The net spin moments per atom of 11 crystals that contain chromium were computed with VASP, using LAK, and are shown in the following table. Structural relaxation was done beforehand, with PBEsol. The mean atomic mass is given by the formula of each crystal and was not computed.

```
crystal              mean atomic mass (u)  net moment per atom (μB)
Cr2BiSb3 (Pm)                         113                       1.0
CrAgTe2 (R3m)                         104                       0.7
LaCrAsO (P4/nmm)                       70                       0.7
CrCoGe (P6_3/mmc)                      61                       1.1
TiTaCrN3 (P-3m1)                       54                       0.4
Cr4AlSnC2 (P-6m2)                      47                       0.7
CrCoSi (P6_3/mmc)                      46                       1.0
ZrTi3CrN5 (Cm)                         36                       0.2
Ti4NbCrN6 (P-3m1)                      35                       0.2
CrAs4H12ICl2 (C2/m)                    28                       0.1
CrB2 (P6/mmm)                          25                       0.0
```

In most cases, the crystals with a larger net spin moment per atom are also those with a higher mean atomic mass. One exception is CrCoSi. Its net spin moment per atom is larger than that of CrAgTe2 (1.0 μB against 0.7 μB), and still its mean atomic mass, at 46 u, is lower than that of CrAgTe2, at 104 u. The mean net spin moment per atom is 0.3 μB for the 3 crystals that contain nitrogen and 0.7 μB for all others. The largest net spin moment per atom in the table belongs to CrCoGe, at 1.1 μB. The smallest belongs to CrB2, at 0.0 μB.